# Computed values of band gaps for crystals that contain bromine

The following table gives 21 crystals that contain bromine together with their band gaps, as obtained from PBE calculations run in FLEUR MaX-R8.1. The structures themselves come from an earlier relaxation with PBEsol, not from the method used for the properties. The mean atomic mass was not obtained from the calculations but simply worked out from each formula. The band gaps here come from PBE, which usually gives values smaller than measured ones.

\begin{tabular}{lrrr}
\hline
crystal & structure & mean atomic mass (u) & band gap (eV) \\
\hline
Li4BrCl3 & C2/m & 26.8 & 5.64 \\
Li2BrCl & Amm2 & 32.3 & 4.33 \\
Cs2IBr & Heusler & 118.2 & 4.29 \\
BaBr2 & Pnma & 99.0 & 4.24 \\
RbBr & P6\_3/mmc & 82.7 & 4.11 \\
Li3AgBr4 & R-3m & 56.0 & 3.04 \\
Tl2IBr & P4/mmm & 153.9 & 1.59 \\
InTlBrCl & P4mm & 108.6 & 1.28 \\
Li3AgBr4 & Pm-3m & 56.0 & 1.17 \\
AgBr & zinc blende & 93.9 & 1.04 \\
Ag3BrCl2 & I4/mmm & 79.1 & 0.61 \\
CsSnBr3 & cubic perovskite & 98.3 & 0.34 \\
AuBr & zinc blende & 138.4 & 0.00 \\
RbSn2AsBr2 & P-6m2 & 92.9 & 0.00 \\
Ti2BrN & P-6m2 & 47.4 & 0.00 \\
Mn2PBr & P3m1 & 55.2 & 0.00 \\
NbMoBr2N2 & P-6m2 & 62.8 & 0.00 \\
NbWBr2N2 & P-6m2 & 77.4 & 0.00 \\
Au3IBr2 & I4/mmm & 146.3 & 0.00 \\
Ga2SbBr & R-3m & 85.3 & 0.00 \\
ZrBr2 & fluorite & 83.7 & 0.00 \\
\hline
\end{tabular}

A similar mean atomic mass does not guarantee a similar band gap. RbBr has 82.7 u and ZrBr2 has 83.7 u, yet their band gap values are 4.11 eV and 0.00 eV. If you compare the band gap with the mean atomic mass crystal by crystal, no clear trend appears. Taking the mean band gap of the 4 crystals that contain lithium gives 3.54 eV, and the same mean for all the others gives 1.03 eV.